For 12 crystals of space group R3m that contain sulfur, band gaps were computed at the G0W0@PBEsol level with VASP, as listed below. The crystal structures had been relaxed with PBE+D3(BJ) before these calculations. Mean atomic mass needs no calculation. The formula fixes it.

\begin{tabular}{lrr}
\hline
crystal & mean atomic mass (u) & band gap (eV) \\
\hline
BiSbTe2S & 123.60 & 0.70 \\
WTeS & 114.50 & 0.81 \\
InSbTe2S & 104.77 & 0.32 \\
WSeS & 98.29 & 1.14 \\
BiSbS3 & 85.38 & 0.64 \\
In2SeS & 85.17 & 1.13 \\
WMoSe2S2 & 83.64 & 1.06 \\
MoSeS & 68.99 & 0.96 \\
GaInS2 & 62.17 & 1.83 \\
MoS2 & 53.36 & 1.13 \\
GaS & 50.89 & 2.30 \\
Al2SeS & 41.25 & 2.13 \\
\hline
\end{tabular}

As a rule, the entries with larger band gaps show lower mean atomic masses. Counterexample: WSeS, band gap 1.14 eV, mean atomic mass 98.29 u, against MoSeS, band gap 0.96 eV, mean atomic mass 68.99 u. The band gap is larger for WSeS, the mean atomic mass higher. The same holds for BiSbTe2S and InSbTe2S. With 0.70 eV, BiSbTe2S has a larger band gap than InSbTe2S at 0.32 eV, but its mean atomic mass of 123.60 u is higher than the value of 104.77 u found for InSbTe2S. With band gaps of 1.14 eV and 1.13 eV, WSeS and MoS2 are almost equal in band gap, while their mean atomic masses of 98.29 u and 53.36 u differ clearly. Of all entries, GaS reaches the largest band gap (2.30 eV), while InSbTe2S has the smallest (0.32 eV). 3 entries contain antimony. Their band gap averages 0.55 eV, compared with 1.39 eV for the others.

Not all of these crystals need be possible to make. Calculations like these cannot tell, and some of the crystals exist only on paper.